We calculate the volume per atom and band gap of 7 crystals with the zinc-blende structure with revPBE+D3(BJ), using VASP, and collect the values in the table below. We take the mean atomic mass from the formula, not from the calculations.

| crystal | volume per atom (Å³) | mean atomic mass (u) | band gap (eV) |
|---|---|---|---|
| CdSe | 28.35 | 95.69 | 0.72 |
| InAs | 28.25 | 94.87 | 0.00 |
| HgSe | 29.21 | 139.78 | 0.00 |
| CuI | 26.18 | 95.22 | 1.42 |
| InP | 25.28 | 72.90 | 0.78 |
| SiC | 10.15 | 20.05 | 1.34 |
| GaSb | 28.41 | 95.74 | 0.17 |

Crystals with a larger volume per atom mostly have a smaller band gap. GaSb departs from this tendency: its volume per atom is larger than that of InAs (28.41 Å³ against 28.25 Å³), yet its band gap is larger (0.17 eV against 0.00 eV).